### Screening of crystals that contain phosphorus by mean nearest-neighbour distance and density

Using VASP with PBE+rVV10L, we computed the mean nearest-neighbour distance and density for a set of 10 crystals that contain phosphorus, listed in the table that follows. The column with the mean atomic mass needs no calculation, since it follows from the chemical formula.

| crystal | structure | mean atomic mass (u) | mean nearest-neighbour distance (Å) | density (g/cm³) |
|---|---|---|---|---|
| TaP | WC type | 106 | 2.5367 | 11.1 |
| TaReMoP3 | P-6 | 93 | 2.4630 | 10.4 |
| TaWMoP3 | P-6 | 92 | 2.4749 | 10.3 |
| In2AsP | P-4m2 | 84 | 2.6021 | 5.0 |
| NbP | WC type | 62 | 2.5402 | 6.5 |
| Zn3P2 | Pn-3m | 52 | 2.4613 | 4.7 |
| GaP | zinc blende | 50 | 2.3744 | 4.1 |
| AlP | zinc blende | 29 | 2.3784 | 2.3 |
| BP | wurtzite | 21 | 1.9602 | 3.0 |
| BP | zinc blende | 21 | 1.9655 | 3.0 |

There is a general tendency for a higher mean atomic mass to come with a larger mean nearest-neighbour distance, with some exceptions. Compare NbP with TaReMoP3: the mean nearest-neighbour distance is larger for NbP (2.5402 Å against 2.4630 Å), while the mean atomic mass is lower (62 u against 93 u). No steady group trend appears in BP (zinc blende) 1.9655 Å, AlP 2.3784 Å, GaP 2.3744 Å. The mean nearest-neighbour distance goes up at some steps and down at others.